**Results for crystals of space group Cm: effective hole mass, volume per atom and effective electron mass**

Calculated with PBE in the unnamed code, the effective hole mass, volume per atom and effective electron mass of 9 crystals of space group Cm are collected in the table below.

```
crystal       hole mass (mₑ)  volume per atom (Å³)  electron mass (mₑ)
Mg5HgSe2S4             0.575                  24.9                0.22
Zn3Cd4HgSe8            0.129                  27.4                0.05
Al4GaBN6               0.754                  10.0                0.32
Al2SbAs                0.189                  26.7                0.11
Ba4Cu2Se3O3            0.339                  24.3                0.61
Mg4ZnHgSe2S4           0.574                  24.4                0.21
YAlIn2N4               1.929                  15.1                0.14
Sc2GeSnTe5             0.213                  30.9                0.67
Na4SiGeO6              3.965                  13.9                0.46
```

The volume per atom ranges from 10.0 Å³ for Al4GaBN6 to 30.9 Å³ for Sc2GeSnTe5. As the effective hole mass increases, the volume per atom mostly decreases. Compare Mg5HgSe2S4 with Ba4Cu2Se3O3: the effective hole mass is 0.575 mₑ against 0.339 mₑ, while the volume per atom is 24.9 Å³ against 24.3 Å³, so Mg5HgSe2S4 has the larger volume per atom despite the larger effective hole mass. Averaged over the 3 crystals that contain aluminium, the volume per atom is 17.3 Å³, against 24.3 Å³ for the rest.

Such calculations leave open whether all of these crystals can be made. A few exist only on paper.